### Calculated lattice parameter a and density for crystals of space group P3m1 that contain antimony

The table lists the lattice parameter a and density of 9 crystals of space group P3m1 that contain antimony, calculated with PET-MAD-S 1.6+D3(BJ) in UPET. The calculations do not produce the mean atomic mass. The formula determines it.

```
crystal     a (Å)  density (g/cm³)  mean atomic mass (u)
LuY2Ni3Sb3   4.42             8.09                    99
InBSbP       3.86             5.39                    70
AlIn2Sb3     4.51             5.29                   104
AlGaInSb3    4.42             5.22                    96
CuSbPCl      3.68             5.02                    63
YGaSb2       4.50             4.81                   101
Al2InSb3     4.43             4.81                    89
Al3Sb2As     4.23             4.12                    67
Al2SbAs      4.16             4.03                    63
```

AlIn2Sb3 has the largest lattice parameter a in the table, at 4.51 Å, and CuSbPCl the smallest, at 3.68 Å. Crystals with a larger lattice parameter a mostly have a higher mean atomic mass as well. The trend fails for Al2InSb3 against LuY2Ni3Sb3: Al2InSb3 leads in lattice parameter a (4.43 Å against 4.42 Å), but its mean atomic mass is lower (89 u against 99 u).

The calculations say nothing about whether each of these crystals can be made. Some of them exist only on paper.